**Crystals that contain copper: maximum zone-centre phonon frequency without LO shift and mean nearest-neighbour distance**

We calculated the maximum zone-centre phonon frequency without LO shift and mean nearest-neighbour distance of 12 crystals that contain copper with PBEsol, using the unnamed code. The results are summarized in the table.

```
crystal     structure  max. phonon at Γ, no LO shift (cm⁻¹)  mean nearest-neighbour distance (Å)
CuSeCN         P6_3mc                                  2153                               1.5071
SrCu2SiS4       I-42m                                   515                               2.2820
In2CuAgS4         I-4                                   315                               2.3600
LiTaCu2Se4      P-42m                                   393                               2.4472
Cu8W           I4/mmm                                   274                               2.4593
Al6Cu3Ir         P3m1                                   387                               2.4610
Cu2PdSn         P-6m2                                   282                               2.4756
In2Ni3Cu        P-6m2                                   277                               2.4879
Zn2NiCu          Pmmm                                   248                               2.5182
Cu2AgRh        P4/mmm                                   246                               2.5785
CuRuW2         I4/mmm                                   235                               2.6788
BaCuTe2        P4/nmm                                   197                               2.7937
```

The maximum zone-centre phonon frequency without LO shift is highest for CuSeCN and lowest for BaCuTe2, with values of 2153 cm⁻¹ and 197 cm⁻¹. As a rule, the maximum zone-centre phonon frequency without LO shift is lower where the mean nearest-neighbour distance is larger, though the trend is not strict. For Cu2PdSn and Cu8W, the relation is reversed. The mean nearest-neighbour distance of Cu2PdSn is larger (2.4756 Å against 2.4593 Å), but its maximum zone-centre phonon frequency without LO shift is higher (282 cm⁻¹ against 274 cm⁻¹).